For 7 crystals of space group P6/mmm that contain aluminium, the volume per atom and density were calculated with PBE, using VASP. The results are gathered in the table below. The mean atomic mass follows from the formula alone, so it is not among the calculated results.

| crystal | mean atomic mass (u) | volume per atom (Å³) | density (g/cm³) |
|---|---|---|---|
| AlB2As3 | 45.6 | 15.74 | 4.807 |
| Al2C3 | 18.0 | 11.53 | 2.592 |
| AlTl2 | 145.2 | 27.91 | 8.642 |
| ScAl3P2 | 31.3 | 17.06 | 3.047 |
| AlB2Sb3 | 69.0 | 20.38 | 5.620 |
| AlB2P3 | 23.6 | 12.19 | 3.213 |
| Ti2Al | 40.9 | 16.27 | 4.175 |

Crystals with a higher mean atomic mass tend to have a larger volume per atom as well. AlB2As3 and ScAl3P2 are one example that goes against this tendency. AlB2As3 has the higher mean atomic mass (45.6 u against 31.3 u), but its volume per atom is smaller: 15.74 Å³ against 17.06 Å³. The volume per atom ranges from 11.53 Å³ for Al2C3 to 27.91 Å³ for AlTl2.